Below are calculated outward shift of the neighbours, maximum atomic spin moment and maximum shift of a host atom for 10 iron vacancies. The values come from PBE calculations run in VASP.

```
crystal     crystal structure                                                                 defect  mean outward shift of neighbours (Å)  max. spin moment of an atom (μB)  max. shift of a host atom (Å)
Fe2As                  P4/nmm                            Fe vacancy (12-fold site), cell of 23 atoms                                -0.063                               2.5                          0.224
BaHfFe2Si2               P4mm                                           Fe vacancy, cell of 23 atoms                                -0.061                               0.2                          0.321
FeSi                    P2_13                                           Fe vacancy, cell of 31 atoms                                -0.040                               0.6                          0.216
Fe                     I4/mmm    Fe vacancy, −1% biaxial strain in the (001) plane, cell of 31 atoms                                -0.022                               2.0                          0.057
FeNi3              Cu3Au type                                           Fe vacancy, cell of 31 atoms                                -0.019                               2.9                          0.019
FeCo                CsCl type                                           Fe vacancy, cell of 31 atoms                                -0.014                               2.8                          0.026
FePd                   P4/mmm  Fe vacancy, +1.2% biaxial strain in the (001) plane, cell of 31 atoms                                -0.007                               3.1                          0.042
Al3FeCo4                Im-3m                                           Fe vacancy, cell of 31 atoms                                 0.010                               2.7                          0.029
Cr2FeO4                spinel                                           Fe vacancy, cell of 27 atoms                                 0.099                               3.6                          0.100
Fe3PO7                    R3m                                           Fe vacancy, cell of 32 atoms                                 0.351                               3.9                          0.627
```

A larger outward shift of the neighbours mostly goes with a larger maximum atomic spin moment. Compare the Fe vacancy in FeSi and the Fe vacancy in Fe2As: outward shift of the neighbours -0.040 Å and -0.063 Å, maximum atomic spin moment 0.6 μB and 2.5 μB. Despite the larger outward shift of the neighbours, the Fe vacancy in FeSi has the smaller maximum atomic spin moment. The Fe vacancy in Fe3PO7 marks the upper end of the maximum atomic spin moment range with 3.9 μB, and the Fe vacancy in BaHfFe2Si2 the lower end with 0.2 μB.